Survey of distance to the site's neighbours, change in volume per atom and maximum gap near the Fermi level across point defects in crystals that contain tin

The table below lists the distance to the site's neighbours, change in volume per atom and maximum gap near the Fermi level of 10 point defects in crystals that contain tin, calculated with PBEsol in Quantum ESPRESSO.

| crystal | crystal structure | defect | mean distance to neighbours (Å) | change in volume (%) | max. gap near the Fermi level (eV) |
|---|---|---|---|---|---|
| Si2GeSn3N8 | Pm | 6.25% C | 2.013 | 1.009 | 0.24 |
| BaSnO3 | cubic perovskite | 25% Fe | 1.977 | -3.320 | 0.36 |
| SnO2 | P4_2/mnm | Cl-doped, cell of 24 atoms | 2.471 | 6.557 | 0.38 |
| TiPtSn | half-Heusler | Hf-doped, cell of 24 atoms | 2.699 | 1.026 | 0.80 |
| SnC | P6_3mc | In-doped, cell of 32 atoms | 2.212 | 0.172 | 0.80 |
| ZnCdSn2O6 | R3 | In-doped, cell of 40 atoms | 2.173 | 0.073 | 1.23 |
| SiGeSn2O8 | Cmmm | In-doped, cell of 48 atoms | 2.122 | 2.137 | 1.42 |
| HfSnO4 | Cmmm | 12.5% F, +3% biaxial strain in the (001) plane | 2.232 | 3.071 | 1.77 |
| Si2Ge3SnN8 | Imm2 | Al-doped, cell of 28 atoms | 2.003 | 1.142 | 2.16 |
| Sr2HfSnO6 | I4/m | Al-doped, cell of 40 atoms | 1.954 | -1.752 | 4.30 |

No consistent tendency in the maximum gap near the Fermi level can be read from the distance to the site's neighbours for this set of crystals.